## Mean nearest-neighbour distance, density and minimum optical phonon frequency of crystals of two elements

What follows is a table of 9 crystals of two elements together with their mean nearest-neighbour distance, density and minimum optical phonon frequency, each value calculated with PET-OMat-S in UPET 0.3.1.

| crystal | structure | mean nearest-neighbour distance (Å) | density (g/cm³) | min. optical phonon at Γ (cm⁻¹) |
|---|---|---|---|---|
| Ag3Pt | Pnnm | 2.87 | 12.63 | 46 |
| NiAg7 | Cmmm | 2.85 | 10.00 | 52 |
| CdCu | Fd-3m | 2.78 | 8.87 | 93 |
| ScCu2 | I4/mmm | 2.68 | 6.29 | 155 |
| Li3As | Fm-3m | 2.65 | 2.77 | 175 |
| SiGe | P6_3/mmc | 2.39 | 3.81 | 65 |
| Si11Sn | C2 | 2.38 | 2.76 | 101 |
| Mn2P | I4/mcm | 2.31 | 7.07 | 167 |
| Al3O4 | Fd-3m | 1.95 | 3.46 | −50 |

The largest mean nearest-neighbour distance in this set belongs to Ag3Pt (2.87 Å), and the smallest mean nearest-neighbour distance belongs to Al3O4 (1.95 Å). The two properties tend to move together: where the mean nearest-neighbour distance is larger, the density is usually higher too. The comparison between Li3As and Mn2P departs from this pattern, since Li3As has the larger mean nearest-neighbour distance, 2.65 Å against 2.31 Å, while its density is lower, 2.77 g/cm³ against 7.07 g/cm³. The phonon frequencies are tabulated with imaginary values shown as negative, and a structure with any such value is not stable in the form that was calculated.